# Calculated lattice parameter c and formation energy for crystals of space group P4_2/mnm that contain fluorine

Calculations with PBE+U in VASP 6.6.1 gave the lattice parameter c and formation energy listed here. The table holds 10 crystals of space group P4_2/mnm that contain fluorine.

| crystal | c (Å) | formation energy (eV/atom) |
|---|---|---|
| CoPd2F6 | 10.07 | -1.716 |
| NiHg2F6 | 10.49 | -1.896 |
| Co2AgF6 | 10.10 | -2.035 |
| CrCu2F6 | 9.65 | -2.250 |
| Fe2HgF6 | 10.38 | -2.288 |
| Fe2CuF6 | 9.98 | -2.333 |
| CoNi2F6 | 9.41 | -2.358 |
| Fe2NiF6 | 9.73 | -2.517 |
| Na2VF6 | 10.06 | -3.129 |
| Mg2NiF6 | 9.27 | -3.355 |

Sort the crystals by lattice parameter c. The formation energy then mostly rises along the list. So a larger lattice parameter c tends to go with a higher formation energy. Na2VF6 and CrCu2F6 are one exception. The lattice parameter c of Na2VF6 is larger (10.06 Å against 9.65 Å). But its formation energy is lower (-3.129 eV/atom against -2.250 eV/atom). CoPd2F6 and Na2VF6 have nearly the same lattice parameter c: 10.07 Å and 10.06 Å. Their formation energy differs clearly: -1.716 eV/atom against -3.129 eV/atom.